The table lists the minimum optical phonon frequency, volume per atom, band gap and maximum zone-centre phonon frequency without LO shift of 13 crystals that contain gallium, all calculated with HISS in the unnamed plane-wave code.

```
crystal,structure,min. optical phonon at Γ (cm⁻¹),volume per atom (Å³),band gap (eV),"max. phonon at Γ, no LO shift (cm⁻¹)"
Ga2Cu2Se3S,C2,70.2,21.0,2.2,353
BaMgGa3,I-4m2,85.5,23.6,0.0,232
LuGaO3,R-3c,-142.7,10.6,6.9,770
ScGaO3,R-3c,-253.9,10.1,6.7,752
GaAgO2,R-3m,82.7,11.8,2.9,707
Mg2GaAgTe4,I-42m,43.5,32.0,2.6,263
YGaO3,R-3c,-114.5,10.8,7.3,771
AlGaIn2Te4,I-42m,-31.5,30.8,0.3,329
GaCuSe2,I-42d,67.9,21.8,2.0,257
Y3GaO,Pm-3m,106.6,20.5,0.0,437
GaIn3N4,P-43m,134.1,14.0,1.8,657
Ga2TeSeS,Cc,49.3,27.3,3.2,373
AlGaIn2Se4,I-42m,-46.2,25.9,0.3,387
```

- Sorting the table by volume per atom shows the maximum zone-centre phonon frequency without LO shift decreasing for the most part.
- An exception is AlGaIn2Te4: its volume per atom is larger than that of BaMgGa3 (30.8 Å³ against 23.6 Å³), yet its maximum zone-centre phonon frequency without LO shift is higher (329 cm⁻¹ against 232 cm⁻¹).
- The largest volume per atom belongs to Mg2GaAgTe4 (32.0 Å³) and the smallest to ScGaO3 (10.1 Å³).
- Averaged over the 3 crystals that contain tellurium, the volume per atom is 30.0 Å³, against 17.0 Å³ for the others.

By convention, imaginary phonon frequencies are entered in the table as negative numbers, and their presence shows that the structure is not stable as modelled.